# Computed formation energy and maximum zone-centre phonon frequency without LO shift of crystals that contain carbon

Listed here are 11 crystals that contain carbon with their formation energy and maximum zone-centre phonon frequency without LO shift. These are calculated values, obtained with LDA in SIESTA, not measurements.

```
crystal  structure  formation energy (eV/atom)  max. phonon at Γ, no LO shift (cm⁻¹)
SiC      NiAs type                        0.46                                 778.3
TaC        WC type                       -0.31                                 544.8
Zr3TaC4      P-6m2                       -0.61                                 691.3
MgGeSeC        R3m                        0.37                                 782.0
Zr3CN          R3c                       -1.34                                 589.9
NbSiC2      P6_3mc                        0.13                                 731.0
TaNbC2        Pmm2                       -0.26                                 592.0
MgSiSeC        R3m                        0.19                                1004.3
CuTeCN      P6_3mc                        0.49                                2156.5
Zr3C        P6_322                       -0.42                                 553.0
V4CN3         Cmmm                       -1.37                                 737.5
```

The highest formation energy in the table belongs to CuTeCN (0.49 eV/atom). The lowest formation energy belongs to V4CN3 (-1.37 eV/atom). Broadly, the formation energy follows the maximum zone-centre phonon frequency without LO shift: a higher maximum zone-centre phonon frequency without LO shift mostly goes with a higher formation energy. One exception is V4CN3. Its maximum zone-centre phonon frequency without LO shift is higher than that of TaC (737.5 cm⁻¹ against 544.8 cm⁻¹), yet its formation energy is lower (-1.37 eV/atom against -0.31 eV/atom).